# Table of mean nearest-neighbour distance, minimum direct gap, surface energy and ionisation energy for films that contain oxygen

I calculated mean nearest-neighbour distance, minimum direct gap, surface energy and ionisation energy for 9 films that contain oxygen with PBEsol+D3, using SIESTA 5.4.2. The results are collected in the table below.

```
crystal        crystal structure    film  mean nearest-neighbour distance (Å)  minimum direct gap (eV)  surface energy (J/m²)  ionisation energy (eV)
Si2N2O(010)               Cmc2_1   5.5 Å                                 1.65                      2.7                   2.49                     6.4
LaAuO2(11-20)               R-3m   7.8 Å                                 2.07                      2.6                   1.10                     4.0
GeO2(0001)                P3_121   5.6 Å                                 1.72                      1.9                   1.89                     8.1
In2Ge2O7(110)               C2/m   5.3 Å                                 1.85                      1.6                   1.25                     7.3
ZnO(110)             zinc blende   8.1 Å                                 1.92                      1.5                   1.60                     5.8
In2O3(0001)                 R-3c   9.7 Å                                 2.10                      1.4                   1.45                     6.9
K2Zn6O7(100)            P4_2/mnm  10.8 Å                                 2.01                      1.2                   1.13                     5.2
Zn2CdO3(110)              Cmc2_1  10.1 Å                                 1.97                      0.9                   1.43                     5.8
CdO(11-20)              wurtzite   9.1 Å                                 2.15                      0.7                   1.20                     5.9
```

Of all the crystals, Si2N2O(010) has the largest minimum direct gap, at 2.7 eV, and CdO(11-20) has the smallest, at 0.7 eV. The mean nearest-neighbour distance and the minimum direct gap tend to move in opposite directions: a larger mean nearest-neighbour distance usually comes with a smaller minimum direct gap.

An exception is LaAuO2(11-20): its mean nearest-neighbour distance (2.07 Å) is larger than that of ZnO(110) (1.92 Å), yet its minimum direct gap (2.6 eV) is larger than that of ZnO(110) (1.5 eV). The mean minimum direct gap is 1.2 eV for the 3 crystals that contain zinc and 1.8 eV for those that do not.